**Crystals that contain nitrogen with their calculated Poisson's ratio and elastic constant C12**

This table gives calculated Poisson's ratio and elastic constant C12 for 6 crystals that contain nitrogen. The method is MACE-MPA-0, and the calculations were done in MACE 0.3.16.

| crystal | structure | Poisson's ratio | C12 (GPa) |
|---|---|---|---|
| Hf2Mo3N5 | I4/mmm | 0.3549 | 295 |
| Zr4CN3 | Pm-3m | 0.2370 | 120 |
| TaSiN2 | P3m1 | 0.3216 | 194 |
| SiGe5N8 | R-3m | 0.1913 | 95 |
| Sc4GaN5 | I4/m | 0.2250 | 119 |
| Ti3InN4 | Pm-3m | 0.2847 | 152 |

In this table the elastic constant C12 and the Poisson's ratio put the crystals in one and the same order. At one end of the elastic constant C12 column stands Hf2Mo3N5 with 295 GPa. At the other end stands SiGe5N8 with 95 GPa.